Each row of the table below is one of 13 films that contain germanium. The columns give the minimum direct gap, electron affinity and ionisation energy, which we calculated with HSE06 in VASP 6.6.1. The structures used here came from an earlier relaxation with PBEsol.

```
crystal,crystal structure,film,minimum direct gap (eV),electron affinity (eV),ionisation energy (eV)
ZrGeO4(100),I-4m2,7.6 Å,4.755,3.31,7.78
Sc2GeTe4(100),I-4m2,14.6 Å,1.256,3.92,5.00
Sc2GeTe3Se(010),Imm2,8.7 Å,1.194,3.84,4.71
Ge3SnTe4(010),Cm,4.2 Å,0.888,3.86,4.66
Ge15P2N18(0001),–,"8 Å, P at the surface",2.171,4.39,6.54
HgGeSe2(100),Pmn2_1,9.8 Å,1.088,4.94,5.73
MgGeN2(11-20),P3m1,11.2 Å,1.857,3.68,5.53
Ge5Te2Se2S(010),Cm,4.0 Å,1.569,3.83,5.23
GePbSeS(100),Pmn2_1,6.1 Å,1.351,3.81,4.64
Si3Ge2Sn(100),Imm2,"8.0 Å, H-capped",1.561,3.24,4.81
TiGeO4(010),Cmmm,9.6 Å,2.305,6.25,8.56
SiGe3(010),Imm2,"13.1 Å, H-capped",1.064,3.60,4.66
Ge2TeS(010),Cm,11.9 Å,1.175,3.93,5.01
```

The highest ionisation energy in the table belonged to TiGeO4(010), with 8.56 eV, and the lowest to GePbSeS(100), with 4.64 eV. The minimum direct gap and the ionisation energy tended to move together. Crystals whose minimum direct gap was larger mostly had an ionisation energy that was higher.

The trend breaks for Si3Ge2Sn(100) and HgGeSe2(100). Although the minimum direct gap of Si3Ge2Sn(100) is larger (1.561 eV, compared with 1.088 eV for HgGeSe2(100)), the ionisation energy of Si3Ge2Sn(100) is lower (4.81 eV, compared with 5.73 eV). Among the crystals, 5 contain tellurium. Their mean ionisation energy was 4.92 eV, while the others had a mean ionisation energy of 6.03 eV.